# Calculated minimum direct gap, electron affinity and ionisation energy of films with (11-20) faces

Below are 9 films with (11-20) faces with their minimum direct gap, electron affinity and ionisation energy. The values come from rSCAN calculations run in VASP 6.6.1. Before these calculations, the structures had been relaxed with PBEsol.

```
crystal              crystal structure                    film  minimum direct gap (eV)  electron affinity (eV)  ionisation energy (eV)
Sc2Ga5In3N10(11-20)                  –  8 Å, Sc at the surface                    1.714                   2.848                     4.6
Al2AsP(11-20)                      R3m                   7.9 Å                    1.862                   4.359                     5.9
HgS(11-20)                    wurtzite                   4.2 Å                    1.765                   4.120                     5.9
Si2GeSn(11-20)                     R3m         8.2 Å, H-capped                    1.427                   3.345                     4.8
GaAlN2(11-20)                     R-3m                   7.3 Å                    0.179                   4.656                     4.8
Al2PN(11-20)                      P3m1                   5.2 Å                    1.993                   3.824                     5.6
BiSb(11-20)                        R3m                  11.1 Å                    0.271                   4.341                     4.5
Ge2SnTe2Se(11-20)                 P3m1                   4.2 Å                    0.958                   3.961                     4.8
Ga5In3Bi2N10(11-20)                  –  8 Å, Bi at the surface                    1.751                   3.163                     4.9
```

Where the ionisation energy is higher, the minimum direct gap is mostly larger too. GaAlN2(11-20) and Sc2Ga5In3N10(11-20) go against this. Although GaAlN2(11-20) has the higher ionisation energy of the two (4.8 eV and 4.6 eV), its minimum direct gap of 0.179 eV is smaller than the 1.714 eV of Sc2Ga5In3N10(11-20). Among these crystals, Al2PN(11-20) has the largest minimum direct gap (1.993 eV) and GaAlN2(11-20) the smallest minimum direct gap (0.179 eV).